Comparing silicon vacancies by maximum gap near the Fermi level, maximum shift of a host atom, outward shift of the neighbours and defect formation energy

The table below lists the maximum gap near the Fermi level, maximum shift of a host atom, outward shift of the neighbours and defect formation energy of 9 silicon vacancies, all calculated with r2SCAN in GPAW.

| crystal | crystal structure | defect | max. gap near the Fermi level (eV) | max. shift of a host atom (Å) | mean outward shift of neighbours (Å) | defect formation energy (eV) |
|---|---|---|---|---|---|---|
| Si2GeSnO8 | Cmm2 | Si vacancy (site 1 of 2), cell of 23 atoms | 3.186 | 0.2 | 0.13 | 14.45 |
| SiC | zinc blende | Si vacancy, cell of 31 atoms | 0.683 | 0.2 | 0.17 | 7.95 |
| Si5GeN8 | Pm | Si vacancy (site 3 of 5), cell of 27 atoms | 2.916 | 0.2 | 0.13 | 11.87 |
| SiGe2 | I4_1/amd | Si vacancy, cell of 29 atoms | 0.353 | 0.3 | -0.26 | 3.27 |
| Si7Ge3 | C2 | Si vacancy (site 3 of 4), cell of 29 atoms | 0.317 | 0.3 | -0.19 | 3.72 |
| SiGe | I-4m2 | Si vacancy (next to 2 Ge and 2 Si), cell of 29 atoms | 0.211 | 0.3 | -0.21 | 3.56 |
| SrSi2 | P4_132 | Si vacancy, cell of 23 atoms | 0.203 | 0.4 | -0.01 | 0.47 |
| SiO2 | P2_13 | Si vacancy (site 1 of 2), cell of 23 atoms | 4.206 | 0.5 | 0.17 | 16.58 |
| Si13Ge3 | R3m | Si vacancy (site 3 of 5), cell of 31 atoms | 0.464 | 0.9 | 0.20 | 3.20 |

A quick scan shows that the maximum gap near the Fermi level ranges from 0.203 eV for the Si vacancy in SrSi2 up to 4.206 eV for the Si vacancy in SiO2. Next, compare defect formation energy and maximum gap near the Fermi level. In this table, a higher defect formation energy usually goes along with a larger maximum gap near the Fermi level. Exceptions do occur, such as the Si vacancy in Si7Ge3 compared with the Si vacancy in Si13Ge3. With 3.72 eV against 3.20 eV, the Si vacancy in Si7Ge3 has the higher defect formation energy, but its maximum gap near the Fermi level (0.317 eV) is smaller than that of the Si vacancy in Si13Ge3 (0.464 eV).